# Table of density, formation energy and band gap for crystals of space group Cm that contain arsenic

We calculated the density, formation energy and band gap of 16 crystals of space group Cm that contain arsenic. The method was r2SCAN, and the program was VASP 6.6.1.

```
crystal      density (g/cm³)  formation energy (eV/atom)  band gap (eV)
In4SbAs3               5.552                     −0.3410          0.000
TaNbWMoAs8             9.079                     −0.3737          0.000
TaNbSbAs              10.119                     −0.3960          0.000
In6AsN5                6.631                     −0.0420          0.000
In6Sb5As               5.572                     −0.2572          0.000
Al2In4AsPN4            5.432                     −0.3607          0.000
AlGa5As2N4             5.601                     −0.4582          0.000
Ga4SbAs3               5.361                     −0.3642          0.431
Ga4SbAsP2              4.880                     −0.3638          0.455
Al3InSb3As             4.552                     −0.3010          0.720
AlIn4As3P2             4.914                     −0.4291          0.797
Al2InSb2As             4.675                     −0.3274          0.973
AlGa2SbAs2             4.893                     −0.4047          0.995
AlIn4AsP4              4.541                     −0.4332          1.224
Al2GaAsP2              3.405                     −0.6294          1.773
Al4AsP3                2.720                     −0.7148          1.797
```

- Of the crystals here, 9 contain aluminium. For them the mean band gap is 0.920 eV, against 0.127 eV for the others.
- Crystals with a higher density mostly have a smaller band gap. There are exceptions.
- Among the departures from this tendency is AlGa2SbAs2. Its density of 4.893 g/cm³ exceeds the 4.552 g/cm³ of Al3InSb3As, whereas its band gap (0.995 eV) is larger than the 0.720 eV found for Al3InSb3As.
- The same happens with AlIn4As3P2 and Ga4SbAsP2. Here AlIn4As3P2 has the higher density (4.914 g/cm³, while Ga4SbAsP2 has 4.880 g/cm³). Still, AlIn4As3P2 has the larger band gap: 0.797 eV against 0.455 eV.